Computed band gap, surface energy and mean nearest-neighbour distance of selected films with (100) faces that contain arsenic

The following table gives calculated band gap, surface energy and mean nearest-neighbour distance for 14 films with (100) faces that contain arsenic. The calculations used PBEsol and were carried out with the unnamed code.

```
crystal,crystal structure,film,band gap (eV),surface energy (J/m²),mean nearest-neighbour distance (Å)
AlIn2Sb2As(100),Imm2,4.4 Å,1.2,0.433,2.5602
AlGaAg2As2I2(100),C2,15.3 Å,0.6,0.459,2.4984
KNa2AsO4(100),I-42m,5.7 Å,3.4,0.461,1.9412
Ga2In3As5(100),Imm2,4.2 Å,1.5,0.486,2.4800
Al3BiAs2(100),I-4m2,4.2 Å,1.0,0.541,2.4548
NiAsO4(100),I4_1md,9.3 Å,0.0,0.652,1.8195
Al2InAs2P(100),I-4m2,8.1 Å,0.9,0.740,2.4306
In5As4P(100),I-4,14.3 Å,0.7,0.789,2.6031
Ga3As2P(100),Imm2,5.9 Å,0.2,0.797,2.3793
Ba2MgAs2(100),Cmc2_1,9.1 Å,0.6,0.805,2.8344
Sr2ZnAsP(100),Cmc2_1,4.2 Å,0.4,0.850,2.5887
SrNiAgAs2(100),I-4m2,6.4 Å,0.0,0.868,2.5812
KMnCoAs2(100),I-4m2,7.6 Å,0.0,1.000,2.4972
GaNiPdAs(100),Pmn2_1,3.5 Å,0.0,1.196,2.2910
```

A similar surface energy does not imply a similar band gap: AlGaAg2As2I2(100) (0.459 J/m², 0.6 eV) and KNa2AsO4(100) (0.461 J/m², 3.4 eV) are an example. The surface energy and the band gap broadly move in opposite directions: where the surface energy is higher, the band gap is usually smaller. The tendency does not hold for Ba2MgAs2(100) and NiAsO4(100). Although the surface energy of Ba2MgAs2(100) is higher (0.805 J/m² compared with 0.652 J/m²), its band gap, 0.6 eV, is larger than that of NiAsO4(100), 0.0 eV. The mean band gap is 0.0 eV for the 3 crystals that contain nickel and 1.0 eV for the rest of the table.